**Data set of Young's modulus, transverse speed of sound, density of states near the Fermi level and longitudinal speed of sound for crystals of two elements**

The Young's modulus, transverse speed of sound, density of states near the Fermi level and longitudinal speed of sound given here for 11 crystals of two elements were obtained by calculation, using PBE as implemented in SIESTA 5.4.2.

```
crystal    structure  Young's modulus (GPa)  transverse speed of sound (km/s)  DOS within 0.2 eV of the Fermi level (states/eV per atom)  longitudinal speed of sound (km/s)
HfC        rock salt                    441                             3.822                                                      0.141                                 6.2
NbP        NiAs type                    271                             4.102                                                      0.434                                 7.2
ScN        NiAs type                    266                             4.997                                                      0.081                                 8.8
FeCo       CsCl type                    256                             3.485                                                      0.641                                 6.4
AlRh       CsCl type                    242                             3.438                                                      0.291                                 6.3
Ta3Sb          Pm-3n                    211                             2.333                                                      0.368                                 4.5
YPt2     cubic Laves                    204                             2.368                                                      0.571                                 4.4
ZrP        rock salt                    203                             3.833                                                      0.472                                 6.7
YBi        rock salt                     79                             1.987                                                      0.151                                 3.5
ScBi       rock salt                     78                             2.018                                                      0.193                                 3.6
HfAg3     Cu3Au type                     61                             1.407                                                      1.169                                 3.5
```

There is a tendency, with some exceptions, for the longitudinal speed of sound to be higher in crystals where the transverse speed of sound is higher. Not every pair follows the trend. HfC, whose transverse speed of sound is higher than that of FeCo (3.822 km/s versus 3.485 km/s), has a longitudinal speed of sound of 6.2 km/s, which is lower than the 6.4 km/s found for FeCo. Of all crystals in the table, ScN has the highest transverse speed of sound (4.997 km/s) and HfAg3 the lowest (1.407 km/s).